## A comparison of maximum zone-centre phonon frequency without LO shift and Debye temperature among crystals of space group P3m1

For 14 crystals of space group P3m1, the maximum zone-centre phonon frequency without LO shift and Debye temperature were calculated with SevenNet-0 using SevenNet, and the results are collected in the following table.

```
crystal,"max. phonon at Γ, no LO shift (cm⁻¹)",elastic Debye temperature (K)
CoPdPt,231.9,297.81
Si7PbC8,843.7,696.24
CaZn2O3,559.9,313.45
TaNbN2,640.8,321.73
CuAgCl2,252.8,150.61
ScAgS2,315.3,238.88
MgZn2CdS4,331.6,292.24
ZrSi2C3,847.6,537.31
Fe2Co5Ni3,343.8,409.73
Al3CoCu,320.4,404.08
La2LuY3O9,546.3,276.13
NiCuRh,252.5,364.64
ZrSi5C6,847.1,656.76
Mn2HgTe2Se,186.3,141.33
```

Among all entries, the highest maximum zone-centre phonon frequency without LO shift is found for ZrSi2C3 and the lowest maximum zone-centre phonon frequency without LO shift for Mn2HgTe2Se, with values of 847.6 cm⁻¹ and 186.3 cm⁻¹ respectively. The maximum zone-centre phonon frequency without LO shift and the Debye temperature broadly rise together. Where the maximum zone-centre phonon frequency without LO shift is higher, the Debye temperature is usually higher too. A counterexample is provided by La2LuY3O9, whose maximum zone-centre phonon frequency without LO shift of 546.3 cm⁻¹ is higher than the 252.5 cm⁻¹ of NiCuRh, while its Debye temperature of 276.13 K is lower than that of NiCuRh, which is 364.64 K. Averaged over the 3 crystals that contain silicon, the maximum zone-centre phonon frequency without LO shift is 846.1 cm⁻¹, compared with 362.0 cm⁻¹ for the others.